Listed below are 7 crystals that contain iodine together with their density of states near the Fermi level and mean nearest-neighbour distance, as calculated with r2SCAN using the unnamed plane-wave code. The mean atomic mass in the table is not a calculated result but follows directly from the chemical formula.

| crystal | DOS within 0.2 eV of the Fermi level (states/eV per atom) | mean nearest-neighbour distance (Å) | mean atomic mass (u) |
|---|---|---|---|
| In4PIO4 (C2/m) | 0.26 | 2.2601 | 68.11 |
| Sr2CuI2Cl4 (I4/mmm) | 0.47 | 2.5916 | 70.49 |
| Bi4SbIO4 (C2/m) | 0.03 | 2.4728 | 114.86 |
| Ag2I3 (R-3c) | 1.08 | 2.9704 | 119.29 |
| AgHgI2 (P3m1) | 1.00 | 2.8986 | 140.56 |
| LaI2 (fluorite) | 1.94 | 3.3995 | 130.90 |
| CaHgI3 (R3c) | 0.49 | 3.1777 | 124.27 |

The density of states near the Fermi level ranges from 0.03 states/eV per atom for Bi4SbIO4 to 1.94 states/eV per atom for LaI2. A crystal with a larger mean nearest-neighbour distance usually also has a higher density of states near the Fermi level, with some exceptions. The trend does not hold for Bi4SbIO4 and In4PIO4. Although the mean nearest-neighbour distance of Bi4SbIO4 is larger, at 2.4728 Å compared with 2.2601 Å, its density of states near the Fermi level is lower: 0.03 states/eV per atom against 0.26 states/eV per atom.